Listed below are 14 films that contain germanium with their mean nearest-neighbour distance and surface energy, as obtained from MACE-MPA-0 calculations in MACE 0.3.16.

\begin{tabular}{lrrrr}
\hline
crystal & crystal structure & film & mean nearest-neighbour distance (Å) & surface energy (J/m²) \\
\hline
TiNbGe4(010) & Amm2 & 5.6 Å & 2.6444 & 1.66 \\
Ge2TeSe(11-20) & R3m & 6.1 Å & 2.5904 & 0.33 \\
ZrPtGe2(100) & Pmn2\_1 & 4.1 Å & 2.5716 & 1.13 \\
RhGe(001) & P2\_13 & 9.7 Å & 2.5152 & 1.17 \\
PdPt5Ge3(010) & Amm2 & 17.3 Å & 2.5042 & 1.22 \\
TiNiGe2(010) & Pmn2\_1 & 11.5 Å & 2.4849 & 1.12 \\
MnAlGe(100) & P4/nmm & 7.7 Å & 2.4811 & 1.42 \\
HfNiSiGe(100) & Pmn2\_1 & 5.8 Å & 2.4501 & 1.36 \\
NiPdGe(100) & Pmn2\_1 & 3.9 Å & 2.4376 & 1.30 \\
NiPtGe2(010) & P2\_1/m & 5.4 Å & 2.3932 & 1.15 \\
ZrGeO4(010) & P2\_1/m & 7.4 Å & 1.8808 & 0.48 \\
Ge2N2O(110) & Cmc2\_1 & 4.9 Å & 1.7732 & 1.16 \\
SiGe2C3(010) & Cm & 9.6 Å & 1.7389 & 0.87 \\
Al2Ge2O7(001) & C2/c & 4.6 Å & 1.7058 & 1.33 \\
\hline
\end{tabular}

In this set, the surface energy shows no clear dependence on the mean nearest-neighbour distance. Although Ge2TeSe(11-20) and ZrPtGe2(100) are close in mean nearest-neighbour distance, at 2.5904 Å and 2.5716 Å, they differ clearly in surface energy, at 0.33 J/m² and 1.13 J/m².